## Computed effective electron mass and minimum direct gap of crystals with the rock-salt structure

Below are the effective electron mass and minimum direct gap of 11 crystals with the rock-salt structure. All values were calculated at the GLLB-SC level with GPAW 26.7.0. These values refer to structures relaxed beforehand with PBEsol.

```json
[
  {"crystal": "SrS", "electron mass (mₑ)": 0.445, "minimum direct gap (eV)": 5.28},
  {"crystal": "LiI", "electron mass (mₑ)": 0.531, "minimum direct gap (eV)": 7.33},
  {"crystal": "ZnO", "electron mass (mₑ)": 0.224, "minimum direct gap (eV)": 3.45},
  {"crystal": "MgS", "electron mass (mₑ)": 0.395, "minimum direct gap (eV)": 6.36},
  {"crystal": "NaF", "electron mass (mₑ)": 0.660, "minimum direct gap (eV)": 12.33},
  {"crystal": "LiF", "electron mass (mₑ)": 0.900, "minimum direct gap (eV)": 15.00},
  {"crystal": "CaS", "electron mass (mₑ)": 0.434, "minimum direct gap (eV)": 5.35},
  {"crystal": "BaS", "electron mass (mₑ)": 0.456, "minimum direct gap (eV)": 4.48},
  {"crystal": "KH", "electron mass (mₑ)": 0.604, "minimum direct gap (eV)": 7.64},
  {"crystal": "SrSe", "electron mass (mₑ)": 0.407, "minimum direct gap (eV)": 4.83},
  {"crystal": "SrO", "electron mass (mₑ)": 0.577, "minimum direct gap (eV)": 6.96}
]
```

On the whole, the effective electron mass follows the minimum direct gap: where the minimum direct gap is larger, the effective electron mass is usually larger too. One departure from the trend: MgS has a larger minimum direct gap than BaS (6.36 eV versus 4.48 eV), while its effective electron mass is smaller (0.395 mₑ versus 0.456 mₑ). Along MgS 6.36 eV, CaS 5.35 eV, SrS 5.28 eV, BaS 4.48 eV, where a single element moves down its group, each step gives a smaller minimum direct gap. The minimum direct gap ranges from 3.45 eV for ZnO to 15.00 eV for LiF.